## Calculated density of states near the Fermi level and mean nearest-neighbour distance of crystals that contain silicon

Below are the density of states near the Fermi level and mean nearest-neighbour distance of 10 crystals that contain silicon. They were calculated, not measured. The method was WC, and the program was SIESTA 5.4.2.

| crystal | structure | DOS within 0.2 eV of the Fermi level (states/eV per atom) | mean nearest-neighbour distance (Å) |
|---|---|---|---|
| TiSi2 | I4/mmm | 0.76 | 2.62 |
| CoNiSi2 | Pmn2_1 | 0.35 | 2.27 |
| Si2Ge2SnC | Imm2 | 0.22 | 2.24 |
| ZrVSi2 | P2_1/m | 0.63 | 2.51 |
| SiC | Pm | 0.21 | 1.75 |
| AuPdSiSb | P3m1 | 0.40 | 2.62 |
| ZrTi2TaSi4 | Pmmm | 0.57 | 2.60 |
| CoNiSi4 | R-3m | 0.18 | 2.30 |
| HfNiSi2 | Pmn2_1 | 0.30 | 2.45 |
| TiSiGe | C2/c | 0.36 | 2.57 |

Crystals with a larger mean nearest-neighbour distance mostly have a higher density of states near the Fermi level as well. An exception appears with AuPdSiSb and ZrVSi2. With 2.62 Å, AuPdSiSb has the larger mean nearest-neighbour distance, while ZrVSi2 has 2.51 Å. The density of states near the Fermi level of AuPdSiSb, 0.40 states/eV per atom, is lower than the 0.63 states/eV per atom of ZrVSi2. The tendency also fails for CoNiSi4 relative to Si2Ge2SnC. Here CoNiSi4 is the crystal with the larger mean nearest-neighbour distance, 2.30 Å as opposed to 2.24 Å. Its density of states near the Fermi level, however, is lower than that of Si2Ge2SnC, with 0.18 states/eV per atom as opposed to 0.22 states/eV per atom.